The table below lists the mean nearest-neighbour distance, density of states near the Fermi level and surface energy of 12 films that contain silicon, all calculated with r2SCAN in GPAW.

```
crystal        crystal structure    film  mean nearest-neighbour distance (Å)  DOS within 0.2 eV of the Fermi level (states/eV per atom)  surface energy (J/m²)
BaSi2(11-20)           CdI2 type  10.1 Å                               2.7431                                                      0.278                   0.46
NaAlSi(100)               P4/nmm   6.2 Å                               2.7066                                                      0.294                   0.76
Si3C(11-20)                 P3m1   5.1 Å                               1.9652                                                      0.442                   1.05
Pt2SiGe(100)              Pmn2_1   5.4 Å                               2.4118                                                      0.445                   1.38
HfTa2Si6(001)               C222  13.3 Å                               2.5800                                                      0.452                   2.47
Ti2SiGe(100)              Pmn2_1   5.5 Å                               2.4909                                                      0.454                   1.74
BaAlSi(11-20)              P-6m2   8.6 Å                               2.8039                                                      0.549                   0.87
Mo2Si3Ge(010)               Amm2   4.6 Å                               2.5163                                                      0.599                   2.04
FeSi(110)              CsCl type   5.8 Å                               2.3588                                                      0.671                   1.98
NbSi2(0001)               P6_222   8.8 Å                               2.5711                                                      0.738                   2.36
Hf3Si2(100)               P4/mbm   7.0 Å                               2.6056                                                      1.017                   2.49
TiCoSiGe(100)             Pmn2_1   3.8 Å                               2.3456                                                      1.046                   1.48
```

The values of mean nearest-neighbour distance span the interval between Si3C(11-20), at 1.9652 Å, and BaAlSi(11-20), at 2.8039 Å. Knowing the mean nearest-neighbour distance of a crystal in this table does not allow a reliable guess at its density of states near the Fermi level. Little separates HfTa2Si6(001) and Hf3Si2(100) in mean nearest-neighbour distance (2.5800 Å and 2.6056 Å), but their density of states near the Fermi level clearly differs, at 0.452 states/eV per atom and 1.017 states/eV per atom respectively.